# Results: effective electron mass and band gap of crystals that contain tin

For 7 crystals that contain tin, the effective electron mass and band gap were computed with RPBE using Quantum ESPRESSO, and the results are collected in the following table. These calculations start from structures relaxed with a different method, PBEsol. No calculation is involved in the mean atomic mass, which is determined by the formula.

```
crystal            structure  electron mass (mₑ)  band gap (eV)  mean atomic mass (u)
Mg4SiSnO8              F-43m               0.351           3.38                  26.6
Si3SnC4                 Pmm2               0.297           0.99                  31.4
Sn2CN4                  Aea2               0.603           1.92                  43.6
Si2SnO6                   C2               0.613           3.60                  30.1
SnPbO3      cubic perovskite               0.254           1.60                  74.8
HfSiGeSnO8               I-4               0.375           2.91                  43.8
SiGeSn2O8                I-4               0.222           1.78                  38.8
```

The smallest effective electron mass was calculated for SiGeSn2O8, 0.222 mₑ, whereas Si2SnO6 reaches the largest effective electron mass in the set, 0.613 mₑ. In general, the effective electron mass is larger where the band gap is larger. This does not hold for Mg4SiSnO8 compared with Sn2CN4. With a larger band gap, 3.38 eV versus 1.92 eV, Mg4SiSnO8 nonetheless has a smaller effective electron mass, 0.351 mₑ versus 0.603 mₑ.

Band gaps calculated with RPBE are usually smaller than measured ones.